Band gaps computed for crystals that contain sodium

The table below lists the band gaps of 8 crystals that contain sodium, calculated with PBE in Elk. The mean atomic mass column is derived from the formula of each crystal, not calculated.

| crystal | structure | band gap (eV) | mean atomic mass (u) |
|---|---|---|---|
| Na2LiF3 | P-3m1 | 6.59 | 18.32 |
| NaF | rock salt | 6.09 | 20.99 |
| NaLuS2 | R-3m | 2.31 | 65.52 |
| Na3SbS4 | I-43m | 1.89 | 39.87 |
| NaInSO | Pmm2 | 0.17 | 46.47 |
| NaAu2 | cubic Laves | 0.00 | 138.98 |
| NaCd3 | Fm-3m | 0.00 | 90.06 |
| NaPb | P4/mmm | 0.00 | 115.09 |

A larger band gap mostly goes with a lower mean atomic mass in this table. An exception: NaLuS2 has a larger band gap than Na3SbS4 (2.31 eV and 1.89 eV), but the mean atomic mass of NaLuS2, 65.52 u, is higher than that of Na3SbS4, 39.87 u.